# Crystals of space group R-3m and their calculated formation energy and volume per atom

The following table reports calculated values of the formation energy and volume per atom for 10 crystals of space group R-3m, obtained at the SevenNet-0 level in SevenNet. The mean atomic mass given in the table is not a calculated result but follows directly from the chemical formula.

| crystal | formation energy (eV/atom) | volume per atom (Å³) | mean atomic mass (u) |
|---|---|---|---|
| Sr3Nb2O8 | -2.8630 | 16.398 | 44.36 |
| HfSnO4 | -2.4764 | 11.215 | 60.20 |
| CsCuF2 | -1.5758 | 17.767 | 58.61 |
| MgGeO2 | -1.5729 | 11.117 | 32.23 |
| LaAuTe2 | -0.8536 | 30.035 | 147.77 |
| ScTiC2 | -0.6274 | 11.452 | 29.21 |
| TlAgO2 | -0.5185 | 17.102 | 86.06 |
| NaAg4Sn2 | -0.0876 | 22.031 | 98.84 |
| AgAu | -0.0407 | 18.062 | 152.42 |
| GaInN2 | 0.1107 | 11.561 | 53.14 |

The largest volume per atom in the set belongs to LaAuTe2 (30.035 Å³), and the smallest to MgGeO2 (11.117 Å³). Taken together, the entries show the volume per atom growing with the mean atomic mass in most cases, so that a higher mean atomic mass mostly goes with a larger volume per atom. One pair that goes against it is HfSnO4 and Sr3Nb2O8. Although HfSnO4 has the higher mean atomic mass, 60.20 u compared with 44.36 u, its volume per atom of 11.215 Å³ is smaller than the 16.398 Å³ of Sr3Nb2O8.